The following table gives calculated values for 10 crystals with the spinel structure that contain oxygen: the maximum atomic spin moment, band gap on the k-point mesh and volume per atom, obtained with PBE+U in VASP 6.6.1. Zero stands for any gap under 0.1 eV. Unlike the other columns, the mean atomic mass comes from the formula alone and was not calculated.

```
crystal	mean atomic mass (u)	max. spin moment of an atom (μB)	gap on the k-point mesh (eV)	volume per atom (Å³)
MnPt2O4	73	4.5	0.0	13.11
Ni2HgO4	55	1.5	0.0	11.85
CdCo2O4	42	0.0	2.0	10.74
Fe2RhO4	40	4.2	0.3	11.70
MnGa2O4	37	4.6	1.7	11.29
ZnCo2O4	35	0.0	2.1	9.68
Cr2CuO4	33	2.9	0.0	10.79
Ti2CoO4	31	2.5	0.0	11.06
Ti2MnO4	31	4.5	0.0	11.56
MgCo2O4	29	0.0	2.3	9.68
```

Crystals with a larger volume per atom tend to have a smaller band gap on the k-point mesh, though not without exception. An exception can be seen in Fe2RhO4 and Cr2CuO4. With a volume per atom of 11.70 Å³ against 10.79 Å³, Fe2RhO4 has the larger volume per atom, and still its band gap on the k-point mesh is larger: 0.3 eV against 0.0 eV for Cr2CuO4. The 4 crystals that contain cobalt have a mean volume per atom of 10.29 Å³. For the others, the mean is 11.72 Å³. CdCo2O4 and Cr2CuO4 have nearly the same volume per atom (10.74 Å³ and 10.79 Å³), but clearly different values of band gap on the k-point mesh: 2.0 eV and 0.0 eV.